## Table of band gaps for crystals of space group Cm that contain chlorine

For 8 crystals of space group Cm that contain chlorine, band gaps were computed using HSE06@PBE in GPAW, and the results are collected below. All calculations start from structures relaxed with PBEsol. Unlike the other columns, the mean atomic mass needs no calculation, only the formula.

| crystal | mean atomic mass (u) | band gap (eV) |
|---|---|---|
| In4N3Cl3 | 60.77 | 0.4 |
| Rb3Ge3I6BrCl2 | 92.43 | 0.9 |
| Rb3Ge3I6Br2Cl | 95.40 | 1.0 |
| Cs2Ge2Br3Cl3 | 75.71 | 1.3 |
| KAgCl2 | 54.47 | 3.5 |
| KYCd2Cl8 | 53.04 | 4.5 |
| SrCaH4C2Cl2O6 | 20.17 | 5.3 |
| Cs2BrClO6 | 47.72 | 5.6 |

In general, the band gap falls as the mean atomic mass rises, with a few departures. Compare Rb3Ge3I6Br2Cl with In4N3Cl3. The mean atomic mass of Rb3Ge3I6Br2Cl is 95.40 u, that of In4N3Cl3 60.77 u, and yet the band gap of Rb3Ge3I6Br2Cl (1.0 eV) is larger than that of In4N3Cl3 (0.4 eV). Mean band gap: 1.1 eV for the 3 crystals that contain germanium, 3.9 eV for all others. At 5.6 eV, the band gap of Cs2BrClO6 is the largest in the set, while In4N3Cl3 sits at the bottom with 0.4 eV.